# Computed surface energy and mean nearest-neighbour distance in films with (001) faces that contain tellurium

The surface energy and mean nearest-neighbour distance shown below were computed for 9 films with (001) faces that contain tellurium using SevenNet-0 in SevenNet 0.13.0.

| crystal | crystal structure | film | surface energy (J/m²) | mean nearest-neighbour distance (Å) |
|---|---|---|---|---|
| InTe(001) | rock salt | 15.7 Å | 0.10 | 3.050 |
| PbTe(001) | rock salt | 9.7 Å | 0.16 | 3.182 |
| Nb4AlTe8(001) | F-43m | 16.9 Å | 0.17 | 2.715 |
| LaTe(001) | rock salt | 6.4 Å | 0.21 | 3.212 |
| LaSbTe(001) | P4/nmm | 9.4 Å | 0.24 | 3.256 |
| ReTeS(001) | F-43m | 15.3 Å | 0.25 | 2.478 |
| RuTe2(001) | Pa-3 | 6.4 Å | 0.56 | 2.586 |
| Rh3Te4(001) | C2/m | 11.9 Å | 0.78 | 2.599 |
| FeTe2(001) | Pnnm | 5.8 Å | 0.79 | 2.421 |

The highest surface energy in the table belongs to FeTe2(001) (0.79 J/m²), and the lowest to InTe(001) (0.10 J/m²). The surface energy and the mean nearest-neighbour distance broadly move in opposite directions: where the surface energy is higher, the mean nearest-neighbour distance is usually smaller. Not every pair follows this pattern. Although LaSbTe(001) has a higher surface energy than InTe(001), 0.24 J/m² versus 0.10 J/m², its mean nearest-neighbour distance of 3.256 Å is larger than that of InTe(001), which is 3.050 Å.